### Crystals of three elements: calculated volume per atom and formation energy

The following table gives calculated volume per atom and formation energy for 10 crystals of three elements. The calculations used SevenNet-l3i5 and were carried out in SevenNet.

```
crystal                    volume per atom (Å³)  formation energy (eV/atom)
KNbO3 (cubic perovskite)                   13.4                       -2.44
KAgF3 (cubic perovskite)                   17.0                       -1.91
Cu5AgPb2 (Amm2)                            16.9                        0.18
Ta3NbC4 (Cmmm)                             11.3                       -0.60
TaNb5Fe7 (R3m)                             14.2                       -0.18
TaCo2Rh (P4/mmm)                           13.1                       -0.34
Mg4AsBr5 (P-62m)                           29.6                       -1.26
Ti6BiSb (P-6m2)                            18.3                       -0.26
VWN2 (Pmm2)                                 9.7                       -0.64
LiNbO3 (cubic perovskite)                  12.7                       -2.31
```

Of the crystals listed, Cu5AgPb2 has the highest formation energy (0.18 eV/atom) and KNbO3 has the lowest formation energy (-2.44 eV/atom). Comparing the formation energy column with the volume per atom column, we find no clear pattern between the two. The 3 crystals that contain tantalum have a mean formation energy of -0.37 eV/atom. The others average -1.23 eV/atom.